**Electron affinity, ionisation energy and band gap across films with (010) faces, as calculated**

Each of the 15 films with (010) faces in this table has its electron affinity, ionisation energy and band gap from an HSE06@PBE calculation run in GPAW 26.7.0. Before these calculations, the crystal structures were relaxed with PBE.

| crystal | crystal structure | film | electron affinity (eV) | ionisation energy (eV) | band gap (eV) |
|---|---|---|---|---|---|
| AlGaInP3(010) | Imm2 | 6.0 Å | 4.7 | 5.8 | 1.12 |
| Al3Ga2Sb5(010) | Cm | 6.6 Å | 4.5 | 5.1 | 0.61 |
| GaAlSb2(010) | Cm | 6.6 Å | 4.5 | 5.0 | 0.58 |
| Pb2O3(010) | P2_1/c | 5.8 Å | 4.3 | 6.5 | 2.20 |
| Ge5Te4S(010) | Cm | 6.2 Å | 4.1 | 5.2 | 1.08 |
| SnPb2S3(010) | P2_1/m | 6.3 Å | 3.7 | 4.7 | 0.91 |
| Mg2CdHgTe4(010) | Cm | 7.0 Å | 3.6 | 5.9 | 2.31 |
| GaAl3N4(010) | Cm | 4.7 Å | 3.3 | 6.3 | 2.97 |
| TlAgTe(010) | Pnma | 4.9 Å | 3.1 | 4.2 | 1.10 |
| AlBN2(010) | Cm | 5.4 Å | 2.6 | 5.9 | 3.32 |
| NaAlO2(010) | Pna2_1 | 10.6 Å | 2.4 | 7.0 | 4.63 |
| CsRbAu2Se2(010) | Amm2 | 14.3 Å | 2.2 | 4.7 | 2.48 |
| BaI2(010) | Pnma | 10.9 Å | 2.2 | 7.3 | 5.08 |
| HfO2(010) | P2_1/c | 5.2 Å | 1.7 | 5.1 | 3.46 |
| Zr2HfO6(010) | – | 8 Å, Hf at the surface | 1.6 | 5.1 | 3.49 |

GaAlSb2(010) has the smallest band gap in the set, 0.58 eV, while that of BaI2(010) is the largest, at 5.08 eV. As a rule, though not without exceptions, the band gap is smaller where the electron affinity is larger. One pair that goes against it is AlGaInP3(010) and SnPb2S3(010). Although AlGaInP3(010) has the larger electron affinity, 4.7 eV compared with 3.7 eV, its band gap of 1.12 eV is larger than the 0.91 eV of SnPb2S3(010). Averaged over the 4 crystals that contain oxygen, the band gap comes to 3.45 eV. For the others it is 1.96 eV.